Density of states near the Fermi level and defect formation energy of point defects in crystals that contain palladium

I run PBE calculations in the unnamed code for 17 point defects in crystals that contain palladium, and the table shows the resulting density of states near the Fermi level and defect formation energy.

<table>
<tr><th>crystal</th><th>crystal structure</th><th>defect</th><th>DOS within 0.4 eV of the Fermi level (states/eV per atom)</th><th>defect formation energy (eV)</th></tr>
<tr><td>Pd2Rh</td><td>CdI2 type</td><td>Rh-on-Pd antisite, cell of 27 atoms</td><td>1.768</td><td>−0.09</td></tr>
<tr><td>Hf2Pd</td><td>antifluorite</td><td>O interstitial, cell of 25 atoms</td><td>1.239</td><td>−3.02</td></tr>
<tr><td>MnFePd6</td><td>Fm-3m</td><td>Pd vacancy, cell of 31 atoms</td><td>0.835</td><td>1.52</td></tr>
<tr><td>GdPdRuSi2</td><td>I-4m2</td><td>Si vacancy, cell of 24 atoms</td><td>0.611</td><td>3.04</td></tr>
<tr><td>HfPdBi</td><td>I4mm</td><td>Bi-on-Hf antisite, cell of 27 atoms</td><td>0.586</td><td>1.06</td></tr>
<tr><td>LaPd2Ge2</td><td>I4/mmm</td><td>O interstitial, cell of 26 atoms</td><td>0.531</td><td>−1.92</td></tr>
<tr><td>NiPd2IrGe2</td><td>P2_1/m</td><td>Ir-on-Pd antisite (7-fold site), cell of 24 atoms</td><td>0.475</td><td>1.16</td></tr>
<tr><td>BaSrPd4As4</td><td>C2/m</td><td>As vacancy (site 1 of 2), cell of 29 atoms</td><td>0.468</td><td>1.35</td></tr>
<tr><td>AuPdSn8</td><td>C222</td><td>Sn vacancy (site 2 of 2), cell of 29 atoms</td><td>0.459</td><td>0.77</td></tr>
<tr><td>Au3Pd</td><td>Cu3Au type</td><td>Au interstitial, cell of 33 atoms</td><td>0.355</td><td>4.01</td></tr>
<tr><td>PdPtGe2</td><td>Pmn2_1</td><td>Pd vacancy, cell of 31 atoms</td><td>0.316</td><td>1.26</td></tr>
<tr><td>Pd3PtSiGe3</td><td>Pm</td><td>Ge interstitial, cell of 33 atoms</td><td>0.310</td><td>3.06</td></tr>
<tr><td>NiPdSi2</td><td>P2_1/m</td><td>Si vacancy (8-fold site), cell of 31 atoms</td><td>0.306</td><td>1.18</td></tr>
<tr><td>Ni2Pd2Si3Ge</td><td>Pm</td><td>Si vacancy (site 3 of 3), cell of 31 atoms</td><td>0.296</td><td>1.08</td></tr>
<tr><td>Pd2Pt2Si3Ge</td><td>Pm</td><td>Si interstitial, cell of 33 atoms</td><td>0.289</td><td>2.91</td></tr>
<tr><td>Ni3Pd2Pt3Si4</td><td>Pm</td><td>Pd vacancy (12-fold site), cell of 23 atoms</td><td>0.244</td><td>1.42</td></tr>
<tr><td>Ba2PdO3</td><td>Immm</td><td>O interstitial, cell of 31 atoms</td><td>0.231</td><td>−0.10</td></tr>
</table>

Here the defect formation energy and the density of states near the Fermi level seem unrelated, at least in any way the table makes clear. The mean defect formation energy is 2.12 eV among the crystals that contain silicon (there are 6) and 0.55 eV among the others. The defect formation energy is highest for the Au interstitial in Au3Pd, at 4.01 eV, and lowest for the O interstitial in Hf2Pd, at −3.02 eV.

I treat the defects as neutral and take their energies for atoms exchanged with the pure elements.